**Effective electron mass and minimum direct gap in crystals of space group R3m**

The table lists the calculated effective electron mass and minimum direct gap of 15 crystals of space group R3m, obtained with PBEsol in CP2K. The calculations use structures relaxed earlier with r2SCAN. The column for mean atomic mass reflects the formula alone, not the calculations.

| crystal | electron mass (mₑ) | mean atomic mass (u) | minimum direct gap (eV) |
|---|---|---|---|
| MgZn2CdO4 | 0.1 | 41 | 0.31 |
| Al2In3As3P2 | 0.1 | 69 | 0.55 |
| Sc3In2N5 | 0.2 | 43 | 1.00 |
| ScZn3InO6 | 0.2 | 41 | 1.00 |
| Al2In3P5 | 0.1 | 55 | 1.09 |
| Al5B2P7 | 0.3 | 27 | 1.22 |
| Al3In2P5 | 0.3 | 47 | 1.46 |
| CsAlBr2Cl2 | 0.5 | 65 | 1.90 |
| Al5As3P2 | 0.3 | 42 | 2.07 |
| K2TaNbO6 | 0.5 | 45 | 2.13 |
| NaAsNF | 0.6 | 33 | 2.14 |
| RbKNb2O6 | 0.9 | 41 | 2.43 |
| KLiNb2O6 | 0.8 | 33 | 2.55 |
| Si2GeN4 | 0.4 | 26 | 2.61 |
| ScAlO3 | 1.5 | 24 | 4.32 |

For the 5 crystals that contain indium, the mean effective electron mass is 0.2 mₑ, against 0.6 mₑ for the others. In most cases the effective electron mass is larger where the minimum direct gap is larger. The tendency does not hold for Si2GeN4 and NaAsNF: the minimum direct gap of Si2GeN4 is larger (2.61 eV against 2.14 eV), while its effective electron mass is smaller (0.4 mₑ against 0.6 mₑ). Calculations of this kind do not show whether all of these crystals can be made, and some exist only on paper.